The table below lists the band gaps of 8 crystals that contain boron, calculated with vdW-DF-C09 in SIESTA 5.4.2. Before these calculations, each structure was relaxed with PBE+D3(BJ). Mean atomic masses are listed for reference. They follow from the formulas rather than from the calculations.

| crystal | structure | mean atomic mass (u) | band gap (eV) |
|---|---|---|---|
| GaInBAs3 | P6_3mc | 70.02 | 0.000 |
| Ga2B2SbN3 | Pmm2 | 40.61 | 0.000 |
| AlB7P8 | Imm2 | 21.90 | 0.559 |
| B5SbN6 | Amm2 | 21.65 | 0.000 |
| InB5N6 | P-62m | 21.08 | 3.232 |
| ScB5N6 | P-62m | 15.25 | 2.354 |
| AlB3N4 | Imm2 | 14.43 | 2.297 |
| NaBH8O7 | P-1 | 9.05 | 3.885 |

There is a broad tendency for the band gap to move opposite to the mean atomic mass, so that a higher mean atomic mass mostly comes with a smaller band gap. Among the crystals that break the pattern are InB5N6 and AlB3N4, where a higher mean atomic mass for InB5N6 (21.08 u against 14.43 u) goes with a larger band gap (3.232 eV against 2.297 eV).